The following values are calculated, not measured: minimum direct gaps for 12 crystals of two elements, obtained with rev-vdW-DF2 in VASP 6.6.1. Before these calculations, the structures were relaxed with a different method, PBE. Note that the mean atomic mass column comes from the chemical formula, not from the calculations.

| crystal | mean atomic mass (u) | minimum direct gap (eV) |
|---|---|---|
| ZnTe (wurtzite) | 96.5 | 1.0 |
| HfO2 (P4_2/nmc) | 70.2 | 4.6 |
| AlP (wurtzite) | 29.0 | 2.4 |
| LuN (rock salt) | 94.5 | 0.7 |
| Si11Sn (Pmm2) | 35.6 | 0.3 |
| FeSi (P2_13) | 42.0 | 0.2 |
| SnF2 (P4_12_12) | 52.2 | 3.9 |
| BP (wurtzite) | 20.9 | 2.8 |
| InP (wurtzite) | 72.9 | 0.4 |
| In2O3 (R-3c) | 55.5 | 1.0 |
| Si7Sn (P-43m) | 39.4 | 0.2 |
| GaP (wurtzite) | 50.3 | 1.2 |

Along BP 2.8 eV, AlP 2.4 eV, GaP 1.2 eV, InP 0.4 eV, where a single element moves down its group, each step gives a smaller minimum direct gap. Comparing the minimum direct gap with the mean atomic mass across the table, no consistent relation emerges. For the 3 crystals that contain silicon, the minimum direct gap averages 0.2 eV. The remaining crystals average 2.0 eV.